Computed formation energy, density, minimum direct gap and effective hole mass for a set of crystals that contain indium

Listed below are the formation energy, density, minimum direct gap and effective hole mass of 11 crystals that contain indium, as obtained from calculations at the revPBE level with SIESTA 5.4.2.

```
crystal            formation energy (eV/atom)  density (g/cm³)  minimum direct gap (eV)  hole mass (mₑ)
InBN2 (P3m1)                             0.18            5.793                     0.78             0.3
InBN2 (P-4m2)                            0.04            6.120                     0.78             0.3
AlGaIn4N6 (Cm)                          −0.24            6.002                     0.35             0.2
Ga2InAsP2 (Imm2)                        −0.33            4.412                     0.42             0.1
InAgPCl (P3m1)                          −0.39            4.195                     0.91             0.2
YIn2N3 (P-3m1)                          −0.42            7.146                     0.67             0.7
In4TeSe2S (Cm)                          −0.46            5.145                     0.32             0.6
ScInN2 (P-4m2)                          −0.81            4.953                     1.84             1.2
YScInN3 (I4mm)                          −1.12            5.956                     0.73             0.4
AlGaIn2O6 (R3)                          −1.77            6.202                     1.78             1.7
RbZr2InO6 (I-42m)                       −2.46            5.657                     1.51             1.5
```

Of all entries, AlGaIn2O6 has the largest effective hole mass and Ga2InAsP2 the smallest effective hole mass, at 1.7 mₑ and 0.1 mₑ respectively. The data suggest an inverse tendency: where the formation energy is higher, the effective hole mass is usually smaller. An exception is InBN2 (P3m1). Its formation energy (0.18 eV/atom) is higher than that of Ga2InAsP2 (−0.33 eV/atom), yet its effective hole mass, 0.3 mₑ, is larger than the 0.1 mₑ of Ga2InAsP2.